# Band gaps of crystals of the CsCl type that contain fluorine, computed values

Listed here are 6 crystals of the CsCl type that contain fluorine together with their band gaps, which were computed with PBE using the unnamed code. The mean atomic mass is fixed by the formula of each crystal and is therefore not a calculated quantity.

| crystal | band gap (eV) | mean atomic mass (u) |
|---|---|---|
| LiF | 7.49 | 13.0 |
| NaF | 5.66 | 21.0 |
| KF | 6.27 | 29.0 |
| CrF | 0.00 | 35.5 |
| CuF | 0.00 | 41.3 |
| TaF | 0.00 | 100.0 |

Along the series LiF 7.49 eV, NaF 5.66 eV, KF 6.27 eV, the band gap does not change in one direction all the way. In general, a higher mean atomic mass goes along with a smaller band gap in this set. KF and NaF go against this: KF has the higher mean atomic mass of the two (29.0 u against 21.0 u), yet its band gap is larger (6.27 eV against 5.66 eV). The band gaps obtained with PBE are, as a rule, smaller than those found by measurement.